Below are formation energy, maximum atomic spin moment and volume per atom for 11 crystals that contain rhodium. The values were computed with PBE, using VASP 6.6.1.

| crystal | structure | formation energy (eV/atom) | max. spin moment of an atom (μB) | volume per atom (Å³) |
|---|---|---|---|---|
| FeRh6B3 | Cm | −0.26 | 2.7 | 11.56 |
| Al8Co4Ni2PtRh | I4/mmm | −0.71 | 0.6 | 12.39 |
| Fe13Pd7Rh6 | R-3 | 0.03 | 3.1 | 13.71 |
| VMn2Rh3Ge3 | Ima2 | −0.34 | 3.6 | 14.75 |
| Ta3V2Rh5B5 | Pmmn | −0.51 | 0.0 | 11.93 |
| Al2Ni2Rh3P | Pbam | −0.69 | 0.0 | 12.86 |
| YFe2RhGe2 | Cmmm | −0.48 | 1.4 | 15.72 |
| Ta4Co9Rh3 | P-6m2 | −0.29 | 0.0 | 12.78 |
| Sc4Ni3Pd6Rh3 | P-6m2 | −0.59 | 0.0 | 15.17 |
| CoNiRh5B3 | Cm | −0.24 | 1.4 | 11.09 |
| Al5Co3Rh2 | P-6m2 | 0.01 | 1.9 | 14.01 |

- The data show no clear dependence of maximum atomic spin moment on volume per atom.
- Crystals that contain boron (3 of them) average 11.53 Å³ in volume per atom. The remaining crystals average 13.92 Å³.
- Volume per atom: maximum 15.72 Å³ (YFe2RhGe2), minimum 11.09 Å³ (CoNiRh5B3).